For 10 crystals of three elements I give here the electronic permittivity, minimum optical phonon frequency and static permittivity. The values come from my own calculations with PBE, run in VASP.

```
crystal,structure,electronic relative permittivity,min. optical phonon at Γ (cm⁻¹),static relative permittivity
Si5PbC6,P31m,8.510,156,12.6
Ga2SeS,Pmn2_1,7.788,53,12.4
Ca2Ta2O7,Fd-3m,4.901,51,68.2
ScSbO4,Cmmm,4.574,119,15.2
LiNbO3,P4mm,4.551,168,38.0
MgZnO2,Pmmn,4.222,85,17.7
ZnBeO2,P3m1,3.850,179,10.3
LuClO,P4/nmm,3.670,54,27.0
Li3VO4,Pmn2_1,3.179,142,7.0
GaPO4,P3_121,2.677,53,5.8
```

The minimum optical phonon frequency ranges from 51 cm⁻¹ for Ca2Ta2O7 to 179 cm⁻¹ for ZnBeO2. Between minimum optical phonon frequency and static permittivity there is no evident link in these data.